So far, 11 crystals that contain tellurium have been calculated with rev-vdW-DF2 in VASP, and their density and mean nearest-neighbour distance are listed in the table. Only the mean atomic mass does not come from the calculations, since it follows directly from the formula.

| crystal | structure | mean atomic mass (u) | density (g/cm³) | mean nearest-neighbour distance (Å) |
|---|---|---|---|---|
| Mg2TeS | P-4m2 | 52.07 | 3.1 | 2.57 |
| Ge8TeSe3S4 | Cm | 67.11 | 4.9 | 2.50 |
| BeGeTeSe | P-6m2 | 72.05 | 4.5 | 2.44 |
| SiSbTe2S | P1 | 87.42 | 4.9 | 2.45 |
| Zr2Te2SeS | P3m1 | 91.45 | 5.6 | 2.72 |
| GeSnTeSe | Pmn2_1 | 99.48 | 5.9 | 2.76 |
| FeTe2 | P6_3/mmc | 103.68 | 7.3 | 2.61 |
| HfTeS | C2/m | 112.72 | 7.0 | 2.65 |
| WMo2Te4Se2 | P3m1 | 116.01 | 7.9 | 2.67 |
| ReMo3Te8 | Pmm2 | 124.57 | 8.2 | 2.71 |
| HfSnTe4 | P2/m | 134.60 | 7.0 | 2.90 |

- For density, the range runs from 3.1 g/cm³ for Mg2TeS up to 8.2 g/cm³ for ReMo3Te8.
- In general, the mean atomic mass is higher where the density is higher, with some exceptions.
- Against this trend, WMo2Te4Se2 has a higher density than HfSnTe4 (7.9 g/cm³ and 7.0 g/cm³), but its mean atomic mass of 116.01 u is lower than the 134.60 u of HfSnTe4.
- Since density is mean atomic mass divided by volume per atom, the larger volume per atom of HfSnTe4 (31.754 Å³ against 24.415 Å³ for WMo2Te4Se2) makes it the less dense of the two, despite its heavier atoms.
- The 5 crystals that contain sulfur have a mean density of 5.1 g/cm³, and the others one of 6.8 g/cm³.